Calculated Fermi velocity, bulk modulus and volume per atom for crystals with the Heusler structure

Calculations with vdW-DF-C09 in SIESTA were carried out for 7 crystals with the Heusler structure, and the resulting Fermi velocity, bulk modulus and volume per atom are collected in the table.

| crystal | mean Fermi velocity (×10⁵ m/s) | bulk modulus (GPa) | volume per atom (Å³) |
|---|---|---|---|
| MgAlAg2 | 13.5 | 91.9 | 16.9 |
| LiMg2Zn | 11.2 | 51.5 | 17.7 |
| LiMg2Ga | 6.9 | 41.0 | 18.4 |
| LiMg2Ag | 10.5 | 49.4 | 18.1 |
| MgCdAg2 | 13.9 | 85.9 | 18.0 |
| MgScAg2 | 5.1 | 87.2 | 18.4 |
| LaMgAg2 | 4.2 | 67.1 | 22.7 |

The smallest volume per atom is obtained for MgAlAg2 (16.9 Å³) and the largest volume per atom for LaMgAg2 (22.7 Å³). Where a crystal has a larger volume per atom than another, its Fermi velocity is in most cases lower. An exception is found for MgCdAg2 and MgAlAg2: MgCdAg2 has the larger volume per atom of the two (18.0 Å³ against 16.9 Å³), yet its Fermi velocity is higher (13.9 ×10⁵ m/s against 13.5 ×10⁵ m/s).